Below are the gap between filled and empty levels and defect formation energy of 8 point defects in crystals that contain oxygen. All values were calculated with r2SCAN+rVV10 using the unnamed plane-wave code.

```
crystal    crystal structure                                                              defect  gap between filled and empty levels (eV)  defect formation energy (eV)
BaTi2PbO6               Imm2                                        Ti vacancy, cell of 29 atoms                                     0.920                        13.680
La3YO6                  P3m1                          La vacancy (site 1 of 3), cell of 39 atoms                                     0.374                        13.512
ScZn3GaO6                R3m                           O vacancy (site 1 of 6), cell of 32 atoms                                     2.365                         4.606
ZnO                 P4_2/mnm  O vacancy, +3% biaxial strain in the (001) plane, cell of 31 atoms                                     1.907                         4.300
ScNbPb2O6               Amm2                                   Cu interstitial, cell of 31 atoms                                     0.000                         3.074
BaAg2O2             I4_1/amd                                   Ag interstitial, cell of 31 atoms                                     0.000                         2.323
WO3                   P4/nmm                                   Cu interstitial, cell of 33 atoms                                     0.000                         1.247
Na2O            antifluorite                                        Na vacancy, cell of 47 atoms                                     0.000                         0.709
```

Defect formation energy and gap between filled and empty levels tend to rise together here: a larger gap between filled and empty levels mostly comes with a higher defect formation energy. The O vacancy in ScZn3GaO6 and the Ti vacancy in BaTi2PbO6 go against this tendency. The gap between filled and empty levels of the O vacancy in ScZn3GaO6 is larger (2.365 eV against 0.920 eV), but its defect formation energy is lower (4.606 eV against 13.680 eV).